## Mean nearest-neighbour distance and surface energy across films with (110) faces

Calculated mean nearest-neighbour distance and surface energy for 11 films with (110) faces. Method: rigid-ion Morse. Code: LAMMPS.

```
crystal       crystal structure    film  mean nearest-neighbour distance (Å)  surface energy (J/m²)
BaO(110)              rock salt   7.8 Å                                 2.70                  0.996
Zn2GeO4(110)              I-42d   5.0 Å                                 1.76                  1.513
Li2O(110)          antifluorite  11.5 Å                                 1.98                  0.928
MnO(110)              rock salt   9.4 Å                                 2.17                  1.733
ZnO(110)            zinc blende   8.0 Å                                 1.92                  1.287
GeSnO4(110)              I4_1md   9.2 Å                                 1.84                  1.955
SnO2(110)                  Pbcn  11.0 Å                                 2.00                  1.997
SiO2(110)                C222_1   4.4 Å                                 1.59                  1.311
TiSiO4(110)                Imm2   9.7 Å                                 1.63                  1.322
ZrO2(110)                P2_1/c   7.3 Å                                 2.08                  2.345
MgO(110)              rock salt  12.0 Å                                 2.08                  2.017
```

ZrO2(110) has the highest surface energy in the table, 2.345 J/m². Li2O(110) has the lowest, 0.928 J/m². Sorting by mean nearest-neighbour distance says little about surface energy here. Mean nearest-neighbour distance is almost equal for Li2O(110) and SnO2(110), at 1.98 Å and 2.00 Å. But surface energy is 0.928 J/m² for Li2O(110) and 1.997 J/m² for SnO2(110).